### Effective electron mass, effective hole mass and band gap in crystals that contain oxygen, calculated values

The table holds 12 crystals that contain oxygen. It lists their effective electron mass, effective hole mass and band gap. VASP was used to compute these with optB88-vdW. The structures used here come from a relaxation with PBEsol. The mean atomic mass is a property of the formula. The calculations do not produce it.

```
crystal             electron mass (mₑ)  hole mass (mₑ)  band gap (eV)  mean atomic mass (u)
SiCO4 (C222_1)                     0.6            2.01          6.472                  17.3
LuScSi2O7 (C2)                     2.2            2.65          4.793                  35.3
Al2O3 (C2/m)                       0.4            3.97          4.696                  20.4
BaSO3 (Pnma)                       1.0            3.36          4.670                  43.5
HfCdB2O6 (R-3)                     0.6            1.19          4.071                  40.9
ZrHf2O6 (P-3m1)                    1.0            0.73          3.642                  60.5
Sc2AlGaO6 (P-6m2)                  0.6            1.18          3.266                  28.3
LuYAl2O6 (P4/mmm)                  0.5            0.75          3.023                  41.4
Hf3SiO8 (C2/m)                     0.7            2.51          2.795                  57.6
ZrHfSn2O8 (P-1)                    0.4            1.75          2.715                  52.9
BaHfAl2O6 (P4/mmm)                 0.6            2.05          2.134                  46.6
ZnSnO3 (R-3)                       0.2            2.76          1.538                  46.4
```

The largest effective hole mass belongs to Al2O3, with 3.97 mₑ. The smallest belongs to ZrHf2O6, with 0.73 mₑ. There is no clear trend of the effective hole mass with the mean atomic mass in this table.